### Crystals of space group R-3 that contain fluorine, formation energy and lattice parameter c

For 6 crystals of space group R-3 that contain fluorine we now have formation energy and lattice parameter c, calculated at the SevenNet-l3i5 level in SevenNet 0.13.0. They are all in the table.

| crystal | formation energy (eV/atom) | c (Å) |
|---|---|---|
| CsBrF6 | −1.6076 | 7.993 |
| InSbF6 | −2.2999 | 7.785 |
| InAsF6 | −2.1351 | 7.675 |
| RbBrF6 | −1.5968 | 7.577 |
| KBrF6 | −1.5913 | 7.370 |
| NaBrF6 | −1.4876 | 6.936 |

Of all crystals in the table, NaBrF6 has the highest formation energy (−1.4876 eV/atom) and InSbF6 the lowest formation energy (−2.2999 eV/atom). There is a general tendency for a larger lattice parameter c to come with a lower formation energy. Compare CsBrF6 with InSbF6: lattice parameter c is 7.993 Å and 7.785 Å, formation energy is −1.6076 eV/atom and −2.2999 eV/atom. So CsBrF6 has the larger lattice parameter c but the higher formation energy.